This report covers 11 crystals of space group P-3m1 that contain oxygen. Their minimum optical phonon frequencies were obtained from SevenNet-0 calculations carried out in SevenNet and are given in the following table. The mean atomic mass is included for reference. It is obtained from the formula and does not depend on the calculations.

```
crystal,min. optical phonon at Γ (cm⁻¹),mean atomic mass (u)
YScGa2O6,104,36.9
Na2GaCoO4,53,29.8
K2CoNiO4,51,32.5
ScGaCu2O4,41,38.2
Sr3Hf2TiO9,-96,54.1
Sr3Hf2SnO9,-110,58.8
Ba3SrBi2O9,-114,70.8
Sr3ZrHf2O9,-116,57.0
BaSr2Zr3O9,-126,48.7
Ba2CaPb3O9,-183,72.0
Lu2Ge2O5,-232,63.9
```

Where the mean atomic mass is higher, the minimum optical phonon frequency is usually lower. One departure from the trend concerns Sr3Hf2SnO9 and BaSr2Zr3O9. With a mean atomic mass of 58.8 u, Sr3Hf2SnO9 lies above BaSr2Zr3O9 at 48.7 u, but its minimum optical phonon frequency, -110 cm⁻¹, is higher than that of BaSr2Zr3O9, -126 cm⁻¹. Among all entries, the minimum optical phonon frequency is highest for YScGa2O6, with 104 cm⁻¹, and lowest for Lu2Ge2O5, with -232 cm⁻¹. Averaged over the 3 crystals that contain gallium, the minimum optical phonon frequency is 66 cm⁻¹. For the remaining crystals the mean is -116 cm⁻¹. Where a phonon frequency in the table is listed as negative, the frequency is in fact imaginary. This means that the crystal is not stable in the structure considered.